**Change in volume per atom and distance to the site's neighbours of manganese-doped crystals that contain oxygen: calculated values**

For 10 manganese-doped crystals that contain oxygen, the change in volume per atom and distance to the site's neighbours given here were obtained from calculations with rigid-ion Morse, performed in LAMMPS.

| crystal | crystal structure | defect | change in volume (%) | mean distance to neighbours (Å) |
|---|---|---|---|---|
| MgZn5O6 | R3 | Mn-doped, cell of 24 atoms | 1.4 | 2.065 |
| NiO | R-3m | Mn-doped, cell of 28 atoms | 1.2 | 2.147 |
| Mg2Zn3O5 | Cm | Mn-doped, cell of 30 atoms | 1.2 | 2.067 |
| MgZn4O5 | R3m | Mn-doped, cell of 30 atoms | 1.2 | 2.063 |
| MgZn2O3 | Imm2 | Mn-doped, cell of 30 atoms | 1.1 | 2.067 |
| Cr2CoO4 | spinel | Mn-doped, cell of 28 atoms | 1.1 | 2.029 |
| MgZn3O4 | P3m1 | Mn-doped, cell of 32 atoms | 1.1 | 2.051 |
| ZnO | wurtzite | Mn-doped, cell of 36 atoms | 1.0 | 2.056 |
| MgGeO3 | R-3 | Mn-doped, cell of 40 atoms | 0.8 | 2.201 |
| MgZnO2 | Cm | Mn-doped, cell of 36 atoms | 0.8 | 2.069 |

Within this table, the distance to the site's neighbours and the change in volume per atom show no clear relation to each other.